We start from a table of 15 crystals of four elements. The columns give the volume per atom, longitudinal speed of sound, band gap and elastic constant C44, which were obtained from LDA calculations run in Quantum ESPRESSO 7.5.

| crystal | volume per atom (Å³) | longitudinal speed of sound (km/s) | band gap (eV) | C44 (GPa) |
|---|---|---|---|---|
| Ba2TiNbO6 (Fm-3m) | 12.780 | 7.240 | 0.00 | 109 |
| BaScO2F (P4/mmm) | 13.762 | 6.725 | 3.11 | 67 |
| Ba2TaAlO6 (Fm-3m) | 12.276 | 6.604 | 3.63 | 139 |
| BaGaO2F (P4/mmm) | 12.417 | 6.259 | 1.16 | 89 |
| HfBN2Cl (I-4m2) | 13.027 | 5.611 | 2.90 | 15 |
| AlGa2SbP2 (P3m1) | 22.246 | 5.462 | 0.00 | 37 |
| Cu2HgSiS4 (I-42m) | 18.218 | 4.990 | 0.52 | 42 |
| ZnCd2HgS4 (P-4m2) | 22.674 | 4.191 | 0.57 | 30 |
| Cu2HgSiSe4 (I-42m) | 21.379 | 4.159 | 0.00 | 37 |
| ZnAlGaSe4 (I-4) | 22.717 | 4.123 | 1.85 | 39 |
| AlGaHgS4 (I-4) | 21.326 | 4.061 | 1.74 | 36 |
| ZnCd2Te2Se (P3m1) | 29.159 | 3.479 | 0.00 | 15 |
| BeCd2Te2Se (P3m1) | 27.451 | 3.470 | 0.50 | 16 |
| ZnCd2HgTe4 (P-4m2) | 31.644 | 3.303 | 0.25 | 23 |
| GaInCdTe4 (I-4) | 31.245 | 3.139 | 0.85 | 25 |

Comparing the columns, crystals with a higher elastic constant C44 mostly have a higher longitudinal speed of sound as well. A departure from this is found for AlGaHgS4 and HfBN2Cl. Although the elastic constant C44 of AlGaHgS4 is higher (36 GPa versus 15 GPa), its longitudinal speed of sound is lower (4.061 km/s versus 5.611 km/s). Here is one more exception to the tendency. Compare GaInCdTe4 (elastic constant C44: 25 GPa, longitudinal speed of sound: 3.139 km/s) with ZnCd2Te2Se (elastic constant C44: 15 GPa, longitudinal speed of sound: 3.479 km/s). Of the two, GaInCdTe4 has the higher elastic constant C44, but its longitudinal speed of sound is lower. The mean elastic constant C44 is 101 GPa for the 4 crystals that contain barium and 29 GPa for those that do not.

The band gaps here come from LDA, which usually gives values smaller than measured.